In this section we compare 11 crystals of the NiAs type that contain nickel. With PET-OMat-S in UPET 0.3.1, we calculate their lattice parameter a and density, which the table lists. The column for mean atomic mass needs no calculation, since the formula alone determines it.

| crystal | a (Å) | density (g/cm³) | mean atomic mass (u) |
|---|---|---|---|
| NiSi | 3.50 | 5.623 | 43.4 |
| NiS | 3.45 | 5.653 | 45.4 |
| AlNi | 2.73 | 5.676 | 42.8 |
| NiO | 2.94 | 6.538 | 37.3 |
| NiB | 3.41 | 6.770 | 34.8 |
| NiSe | 3.70 | 7.425 | 68.8 |
| NiGe | 3.64 | 7.707 | 65.7 |
| NiAs | 3.61 | 7.720 | 66.8 |
| NiTe | 4.01 | 8.400 | 93.1 |
| NiSb | 3.96 | 8.570 | 90.2 |
| NiBi | 4.18 | 11.364 | 133.8 |

As a rule, the table shows a larger lattice parameter a for crystals whose mean atomic mass is higher. The trend breaks for AlNi and NiB. Although the mean atomic mass of AlNi is higher (42.8 u, compared with 34.8 u for NiB), the lattice parameter a of AlNi is smaller (2.73 Å, compared with 3.41 Å). The series NiAs 3.61 Å, NiSb 3.96 Å, NiBi 4.18 Å replaces one element by the next one down its group, and each step raises the lattice parameter a.